### Calculated surface energy, electron affinity, mean nearest-neighbour distance and band gap of films with (110) faces

For 11 films with (110) faces, the surface energy, electron affinity, mean nearest-neighbour distance and band gap have been calculated with PBEsol, using VASP 6.6.1. The results are collected in the table below.

| crystal | crystal structure | film | surface energy (J/m²) | electron affinity (eV) | mean nearest-neighbour distance (Å) | band gap (eV) |
|---|---|---|---|---|---|---|
| Mg2ZnSnO4(110) | I4mm | 10.9 Å | 0.3 | 2.9 | 2.0209 | 1.7 |
| MgSiAs2(110) | I-42d | 4.2 Å | 0.6 | 4.3 | 2.3450 | 1.1 |
| NaCl(110) | rock salt | 7.9 Å | 0.3 | 1.9 | 2.7072 | 4.4 |
| CdTe(110) | zinc blende | 11.5 Å | 0.3 | 3.9 | 2.7772 | 1.3 |
| InCuSe2(110) | I-42d | 8.1 Å | 0.4 | 4.4 | 2.4032 | 0.7 |
| HfO2(110) | I4_1/amd | 4.2 Å | 2.0 | 2.5 | 1.9497 | 2.9 |
| ZnS(110) | zinc blende | 7.6 Å | 0.5 | 3.6 | 2.2659 | 2.5 |
| AlSb(110) | zinc blende | 17.5 Å | 0.6 | 4.3 | 2.6626 | 0.6 |
| MgTe(110) | rock salt | 12.5 Å | 0.6 | 4.2 | 2.8278 | 0.5 |
| V2Cd2O7(110) | C2/m | 16.3 Å | 0.5 | 4.7 | 1.8031 | 2.5 |
| NaI(110) | rock salt | 6.8 Å | 0.2 | 2.4 | 3.1432 | 3.0 |

The table shows a tendency for the electron affinity to decrease as the band gap increases, though not without exceptions. This does not hold for V2Cd2O7(110) and MgTe(110). The band gap is 2.5 eV for V2Cd2O7(110) and 0.5 eV for MgTe(110), while the electron affinity is 4.7 eV and 4.2 eV, so the electron affinity of V2Cd2O7(110) is larger. At the upper end of the range, NaCl(110) reaches a band gap of 4.4 eV. At the lower end stands MgTe(110), with 0.5 eV.